### Calculated electron affinity, surface energy, minimum direct gap and mean nearest-neighbour distance of films that contain sulfur

Below are the electron affinity, surface energy, minimum direct gap and mean nearest-neighbour distance of 12 films that contain sulfur. All values come from WC calculations run in SIESTA.

```
crystal            crystal structure    film  electron affinity (eV)  surface energy (J/m²)  minimum direct gap (eV)  mean nearest-neighbour distance (Å)
HgS(10-10)                  wurtzite  14.4 Å                     4.9                  0.283                      0.6                                2.515
SnPbSeS(11-20)                   R3m   6.3 Å                     3.9                  0.554                      0.7                                2.680
PbS(001)                   rock salt  15.0 Å                     3.6                  0.320                      0.7                                2.858
Ge4SnTe4S(11-20)                 R3m   8.4 Å                     4.0                  0.346                      0.8                                2.730
SnS(110)                        Pnma   5.6 Å                     4.2                  0.545                      1.1                                2.556
SnS2(110)                      I-42d  13.6 Å                     5.0                  0.597                      1.3                                2.401
CuInS2(110)                    I-42d   3.9 Å                     4.1                  0.487                      1.3                                2.310
CdS(10-10)                    P6_3mc   7.3 Å                     4.5                  0.484                      1.4                                2.456
KAuS(100)                       Cmcm   9.4 Å                     2.2                  0.280                      2.0                                2.606
CdZnS2(11-20)                    R3m   8.0 Å                     3.8                  0.478                      2.2                                2.351
ZnS(10-10)                  wurtzite   9.8 Å                     3.4                  0.552                      2.6                                2.287
Mg2Zn2SeS3(11-20)               P3m1   5.9 Å                     3.0                  0.603                      2.9                                2.358
```

As a rule of thumb for this table, the larger the minimum direct gap, the smaller the mean nearest-neighbour distance, although the trend is not strict. The trend does not hold for Ge4SnTe4S(11-20) and HgS(10-10). The minimum direct gap is 0.8 eV for Ge4SnTe4S(11-20) and 0.6 eV for HgS(10-10), while the mean nearest-neighbour distance is 2.730 Å for Ge4SnTe4S(11-20), which is larger than the 2.515 Å of HgS(10-10). The largest minimum direct gap in the table belongs to Mg2Zn2SeS3(11-20) (2.9 eV), and the smallest to HgS(10-10) (0.6 eV).